## Maximum atomic spin moments of crystals that contain gadolinium

Calculations with HSE06 in VASP gave maximum atomic spin moments for 7 crystals that contain gadolinium, as tabulated below. Geometries come from an earlier relaxation with PBEsol. The mean atomic mass is not a calculated result. It follows from the formula.

```
crystal,max. spin moment of an atom (μB),mean atomic mass (u)
KGdS2 (R-3m),6.864,65
GdN (WC type),6.876,86
Gd2O3 (P-4m2),6.842,72
Gd2SeO2 (P-3m1),6.849,85
GdGa3O6 (C2/m),6.840,46
GdZn (CsCl type),7.088,111
YbGdAl2O6 (P-3m1),6.835,48
```

The largest maximum atomic spin moment in the table belongs to GdZn at 7.088 μB, the smallest to YbGdAl2O6 at 6.835 μB. Crystals with a larger maximum atomic spin moment mostly have a higher mean atomic mass as well.

KGdS2 and Gd2O3 run against this tendency. KGdS2 has the larger maximum atomic spin moment, 6.864 μB against 6.842 μB, yet its mean atomic mass is lower: 65 u against 72 u. For Gd2SeO2 and GdGa3O6, maximum atomic spin moment is nearly equal at 6.849 μB and 6.840 μB, while mean atomic mass differs clearly, 85 u against 46 u.